Here we give the surface energy and mean nearest-neighbour distance of 6 films with (101) faces. The values come from SevenNet-l3i5 calculations in SevenNet.

```
crystal	crystal structure	film	surface energy (J/m²)	mean nearest-neighbour distance (Å)
HfO2(101)	P4_2/nmc	5.8 Å	1.009	2.06
Cr3B2(101)	P4/mbm	7.6 Å	4.365	1.98
RhPb2(101)	I4/mcm	4.5 Å	0.476	2.77
In2Ni(101)	I4/mcm	4.2 Å	0.558	2.66
Zr2Si(101)	I4/mcm	6.2 Å	1.734	2.74
InTe(101)	I4/mcm	5.5 Å	0.107	2.95
```

The surface energy and the mean nearest-neighbour distance tend to move in opposite ways. A higher surface energy usually comes with a smaller mean nearest-neighbour distance. Compare Zr2Si(101) and HfO2(101): surface energy 1.734 J/m² and 1.009 J/m², mean nearest-neighbour distance 2.74 Å and 2.06 Å. Here the crystal with the higher surface energy has the larger mean nearest-neighbour distance, against the trend. Cr3B2(101) has the highest surface energy in the table, 4.365 J/m². InTe(101) has the lowest, 0.107 J/m².